The following table gives the formation energy, mean nearest-neighbour distance and density of 10 crystals of space group P1, as calculated in UPET 0.3.1 with PET-OMat-S. The mean atomic mass column follows from the chemical formula and does not depend on the calculations.

```
crystal	formation energy (eV/atom)	mean nearest-neighbour distance (Å)	density (g/cm³)	mean atomic mass (u)
Mg3ZnSi4N8	-1.1357	1.834	3.49	22.7
Mg4ZrSi2SnN8	-1.0228	1.880	3.93	29.7
Al2Ga4As3P3	-0.4250	2.409	4.05	54.2
AlGa3Sb2P6	-0.1708	2.427	4.14	55.5
Ag4SiGeS6	-0.3017	2.288	4.50	60.4
Ga4In2As3P3	-0.3089	2.448	4.75	68.9
Al3In5N8	-0.4835	1.989	5.78	47.9
PtPb3P2	-0.0112	2.555	9.18	146.4
PdPt3Si2Ge2	-0.5526	2.468	11.55	111.6
TaNb2W3	-0.0515	2.767	14.84	153.0
```

The mean nearest-neighbour distance ranges from 1.834 Å for Mg3ZnSi4N8 to 2.767 Å for TaNb2W3. The mean atomic mass and the mean nearest-neighbour distance mostly move in the same direction. A crystal with a higher mean atomic mass usually also has a larger mean nearest-neighbour distance. Comparing Ag4SiGeS6 with Al2Ga4As3P3 shows an exception. The mean atomic mass of Ag4SiGeS6 is higher (60.4 u against 54.2 u), while its mean nearest-neighbour distance is smaller (2.288 Å against 2.409 Å).